Calculated mean nearest-neighbour distance and Fermi velocity of crystals that contain copper

This table collects our WC results for the mean nearest-neighbour distance and Fermi velocity of 6 crystals that contain copper. We run all calculations in SIESTA.

\begin{tabular}{lrrr}
\hline
crystal & structure & mean nearest-neighbour distance (Å) & mean Fermi velocity (×10⁵ m/s) \\
\hline
LaCu2 & P6/mmm & 2.679 & 5.64 \\
Hf2NiCu & Amm2 & 2.608 & 2.18 \\
CoCu2Sn & Heusler & 2.588 & 3.66 \\
Cu3Pt & I4/mmm & 2.582 & 7.54 \\
Ga2Cu & CdI2 type & 2.548 & 10.89 \\
AlCu3 & Fm-3m & 2.497 & 11.98 \\
\hline
\end{tabular}

- We see Fermi velocity and mean nearest-neighbour distance move in opposite directions in most rows: a crystal with a higher Fermi velocity usually has a smaller mean nearest-neighbour distance.
- LaCu2 and Hf2NiCu go against this tendency: LaCu2 has the higher Fermi velocity (5.64 ×10⁵ m/s against 2.18 ×10⁵ m/s), yet its mean nearest-neighbour distance is larger, 2.679 Å against 2.608 Å.
- The Fermi velocity ranges from 2.18 ×10⁵ m/s for Hf2NiCu to 11.98 ×10⁵ m/s for AlCu3.